Crystals of space group P6_3mc that contain oxygen: calculated maximum zone-centre phonon frequency without LO shift, density, effective electron mass and band gap

For 12 crystals of space group P6_3mc that contain oxygen I calculated the maximum zone-centre phonon frequency without LO shift, density, effective electron mass and band gap with PBEsol, using VASP. The results are in the table. With PBEsol, calculated band gaps tend to come out smaller than the measured values. Some of these crystals exist only on paper, and calculations like these did not tell whether all of them can be made.

```
crystal,"max. phonon at Γ, no LO shift (cm⁻¹)",density (g/cm³),electron mass (mₑ),band gap (eV)
CaAlBiO,748.54,5.5,0.15,0.674
NaTlO,420.71,6.8,0.26,0.855
YAlCO,773.29,4.5,0.47,1.341
AlGaCO,826.18,4.9,0.25,0.705
TiCO4,1198.92,2.1,2.75,3.531
MgZnO2,631.77,4.3,0.24,1.624
CaAlPO,779.25,2.7,0.34,2.242
CuCNO,2393.53,3.7,0.63,1.351
TiSiO4,1128.87,1.9,2.80,4.088
YInCO,561.19,6.3,0.27,1.128
CaInAsO,541.47,4.9,0.12,0.752
CaAlAsO,771.63,3.6,0.31,2.019
```

There was a general tendency for a higher density to go with a smaller band gap. YInCO and AlGaCO did not fit this. The density of YInCO was higher (6.3 g/cm³ against 4.9 g/cm³), but its band gap was larger, 1.128 eV against 0.705 eV. The density ranged from 1.9 g/cm³ for TiSiO4 up to 6.8 g/cm³ for NaTlO.